### Films with (100) faces: minimum direct gap and electron affinity

This table brings together 8 films with (100) faces and reports their minimum direct gap and electron affinity, which we compute with PBEsol in GPAW. A prior relaxation with PBE supplies the crystal structures for these calculations.

| crystal | crystal structure | film | minimum direct gap (eV) | electron affinity (eV) |
|---|---|---|---|---|
| Al3Ga2As3P2(100) | Imm2 | 6.0 Å | 0.61 | 4.94 |
| AlGa2SbP2(100) | I-4m2 | 4.1 Å | 0.93 | 3.84 |
| In3SbAsP(100) | Imm2 | 4.4 Å | 1.01 | 3.73 |
| Si5Ge(100) | Imm2 | 7.8 Å, H-capped | 1.19 | 3.41 |
| Ga2InAsP2(100) | Imm2 | 8.1 Å | 1.34 | 3.98 |
| LiAg3Cl4(100) | C2/m | 12.8 Å | 1.63 | 4.47 |
| SiGeO4(100) | P-42_1m | 8.7 Å | 2.77 | 5.60 |
| Al2O3(100) | C2/m | 11.6 Å | 4.38 | 2.72 |

Al3Ga2As3P2(100) has the smallest minimum direct gap of the set and Al2O3(100) the largest, with 0.61 eV and 4.38 eV. Knowing the electron affinity of a crystal here tells little about its minimum direct gap. Of the crystals in the table, 4 contain phosphorus. Their mean minimum direct gap is 0.97 eV, against 2.49 eV for the remainder.